# Summary of layer spacing, effective hole mass and ionisation energy across sheets that contain iodine

The table below gives the layer spacing, effective hole mass and ionisation energy of 7 sheets that contain iodine, all calculated with r2SCAN+D3(BJ) in VASP 6.6.1.

```
crystal      form  layer spacing (Å)  hole mass (mₑ)  ionisation energy (eV)
BiI3     2 layers               7.03            2.53                    6.69
CdI2     4 layers               6.91            0.79                    6.60
MgI2     2 layers               6.92            0.71                    6.71
HgI2     3 layers               6.35            0.60                    6.28
CuI      5 layers               6.28            0.53                    4.79
MgZnI4   2 layers               6.82            0.53                    6.53
ZrIN     2 layers               9.51            0.32                    6.14
```

The table suggests that the ionisation energy tends to be higher in crystals whose effective hole mass is larger, at least as a rule. There are exceptions, such as BiI3 compared with MgI2. The effective hole mass is larger for BiI3, at 2.53 mₑ rather than 0.71 mₑ, and yet the ionisation energy is lower, at 6.69 eV rather than 6.71 eV. BiI3 has the largest effective hole mass in the table, at 2.53 mₑ, and ZrIN the smallest, at 0.32 mₑ.